Crystals that contain lead, calculated density, volume per atom and density of states near the Fermi level

The table holds density, volume per atom and density of states near the Fermi level for 17 crystals that contain lead. The values come from PBE calculations run in CP2K. Mean atomic mass comes from the formula alone, not from the calculations.

| crystal | structure | density (g/cm³) | volume per atom (Å³) | DOS within 0.2 eV of the Fermi level (states/eV per atom) | mean atomic mass (u) |
|---|---|---|---|---|---|
| CaFe2PbO6 | P4/mmm | 6.61 | 11.4 | 0.21 | 45 |
| CaZrNbPbO6 | F-43m | 6.30 | 13.9 | 0.34 | 53 |
| Si3Ge2PbC2 | Amm2 | 5.38 | 17.8 | 0.27 | 58 |
| Si3Ge2PbC2 | P3m1 | 5.75 | 16.6 | 0.21 | 58 |
| TiRuPb2O6 | I4/m | 8.66 | 12.6 | 0.59 | 66 |
| LiPbN | P4_2/mmc | 7.17 | 17.6 | 0.26 | 76 |
| TaPb2BiO6 | P4/mmm | 9.44 | 15.8 | 0.15 | 90 |
| SiGePb | Cm | 6.01 | 28.4 | 0.10 | 103 |
| Ga2Pb | cubic Laves | 8.05 | 23.8 | 0.44 | 116 |
| Mg2Pb2Te3Se | Pmmm | 6.30 | 30.5 | 0.07 | 116 |
| SiSnPb | P3m1 | 6.01 | 32.6 | 0.25 | 118 |
| SiSnPb | Cm | 5.90 | 33.2 | 0.11 | 118 |
| InPb2N | P6_3/mmc | 9.22 | 24.5 | 0.44 | 136 |
| GePb | I-4m2 | 8.70 | 26.7 | 0.55 | 140 |
| SnPbBiP | R3m | 6.66 | 35.3 | 0.39 | 141 |
| GePb5C2 | R3m | 8.97 | 26.2 | 0.32 | 142 |
| NiHgPb4 | I422 | 11.35 | 26.5 | 0.51 | 181 |

Where the mean atomic mass is higher, the volume per atom is mostly larger too. Compare NiHgPb4 with SiSnPb (Cm): mean atomic mass 181 u against 118 u, volume per atom 26.5 Å³ against 33.2 Å³. The mean atomic mass of NiHgPb4 is higher, yet its volume per atom is smaller. Volume per atom ranges from 11.4 Å³ for CaFe2PbO6 to 35.3 Å³ for SnPbBiP.